Calculated with r2SCAN in VASP, the mean nearest-neighbour distance, formation energy and density of 11 crystals of space group Pmmn that contain silicon are listed here.

| crystal | mean nearest-neighbour distance (Å) | formation energy (eV/atom) | density (g/cm³) |
|---|---|---|---|
| K3AuSi4 | 2.76 | -0.21 | 3.035 |
| Ti2SiC | 2.19 | -0.65 | 4.255 |
| CoNiSi4 | 2.29 | -0.43 | 5.039 |
| Zr2SiC | 2.38 | -0.76 | 5.676 |
| TiVSiGe | 2.52 | -0.36 | 5.766 |
| SiGe2SnO8 | 1.85 | -2.06 | 6.035 |
| SiGeSn2O8 | 1.86 | -2.05 | 6.245 |
| NiSi | 2.33 | -0.42 | 6.367 |
| Nb2SiC | 2.25 | -0.38 | 6.582 |
| NiPdSi2 | 2.36 | -0.39 | 7.140 |
| Hf2SiC | 2.34 | -0.75 | 10.550 |

K3AuSi4 has the largest mean nearest-neighbour distance in the table, 2.76 Å. The smallest belongs to SiGe2SnO8, with 1.85 Å. Crystals with a higher formation energy mostly have a larger mean nearest-neighbour distance as well. The tendency fails for Nb2SiC and Zr2SiC: formation energy -0.38 eV/atom against -0.76 eV/atom, mean nearest-neighbour distance 2.25 Å against 2.38 Å. The crystal with the higher formation energy, Nb2SiC, has the smaller mean nearest-neighbour distance. In the series Ti2SiC 2.19 Å, Zr2SiC 2.38 Å, Hf2SiC 2.34 Å, one element moves down its group, and the mean nearest-neighbour distance does not change in one direction.